Using the unnamed code with PBEsol, we computed Debye temperature and bulk modulus for 8 crystals that contain thorium. The values follow.

```
crystal    structure  elastic Debye temperature (K)  bulk modulus (GPa)
Th3Pb2        P4/mbm                         189.77                80.1
ThSb2         P4/nmm                         203.91                81.0
Th2AsPTe2      P-4m2                         239.67                85.8
ThGeSe        I4/mmm                         284.40                99.3
ThGaSi         I-4m2                         292.27               109.4
ThSO          P4/nmm                         359.49               147.2
ThVB4           Cmmm                         711.48               225.1
ThB12          Fm-3m                         999.04               238.2
```

Sorted by the Debye temperature or by the bulk modulus, the crystals fall in exactly the same order. The highest bulk modulus belongs to ThB12 (238.2 GPa), the lowest to Th3Pb2 (80.1 GPa).